**Computed change in volume per atom, substitution energy and distance to the site's neighbours for a set of point defects in crystals that contain aluminium**

Calculated values of the change in volume per atom, substitution energy and distance to the site's neighbours are presented for 7 point defects in crystals that contain aluminium. The calculations were carried out with MACE at the MACE-MPA-0 level.

| crystal | crystal structure | defect | change in volume (%) | substitution energy (eV) | mean distance to neighbours (Å) |
|---|---|---|---|---|---|
| AlP | zinc blende | S-doped, cell of 32 atoms | -0.23 | -0.29 | 2.46 |
| Zr10Al3Sb3 | P-62m | Zn-doped, cell of 32 atoms | -0.04 | 0.53 | 3.05 |
| AlAg | P3m1 | Au-doped, cell of 32 atoms | -0.04 | -0.17 | 2.95 |
| AlGaAsP | R3m | Sn-doped, cell of 28 atoms | 1.16 | 1.00 | 2.59 |
| Al2S3 | P6_1 | As-doped, cell of 30 atoms | 1.28 | 2.27 | 2.46 |
| Al2GaN3 | P3m1 | Sc-doped, cell of 48 atoms | 1.37 | 0.09 | 2.05 |
| ZnAl2O4 | spinel | S-doped, cell of 28 atoms | 3.71 | 4.43 | 2.23 |

A larger change in volume per atom is, for the most part, accompanied by a higher substitution energy. One exception is Sc-doped Al2GaN3 relative to Sn-doped AlGaAsP. The change in volume per atom is 1.37 % for Sc-doped Al2GaN3 and 1.16 % for Sn-doped AlGaAsP, but the substitution energy of Sc-doped Al2GaN3, 0.09 eV, is lower than the 1.00 eV of Sn-doped AlGaAsP. Across the table, the substitution energy spans from -0.29 eV in S-doped AlP up to 4.43 eV in S-doped ZnAl2O4.

All defects are treated as neutral, and their energies refer to atoms exchanged with the pure elements.